The energy above the bulk, effective electron mass, layer spacing and effective hole mass of sheets that contain zinc

Using VASP with PBE+D3(BJ), the energy above the bulk, effective electron mass, layer spacing and effective hole mass were computed for 6 sheets that contain zinc. The table below summarises the results.

| crystal | energy above the bulk (J/m²) | electron mass (mₑ) | layer spacing (Å) | hole mass (mₑ) |
|---|---|---|---|---|
| ZnSn7O8 | 0.519 | 0.62 | 4.7668 | 1.9 |
| ZnSn5O6 | 0.481 | 0.69 | 4.8128 | 1.6 |
| MgZnCl4 | 0.210 | 0.45 | 5.8932 | 1.1 |
| Zn2PI | 0.333 | 0.19 | 7.1128 | 0.2 |
| ZnSnSe2 | 0.395 | 0.43 | 7.8758 | 1.0 |
| ZnGa2S4 | 0.302 | 0.19 | 12.1081 | 0.6 |

Crystals with a larger layer spacing tended to have a smaller effective electron mass. Compared with ZnSn7O8, ZnSn5O6 had a larger layer spacing, 4.8128 Å against 4.7668 Å, and yet a larger effective electron mass, 0.69 mₑ against 0.62 mₑ, contrary to the tendency.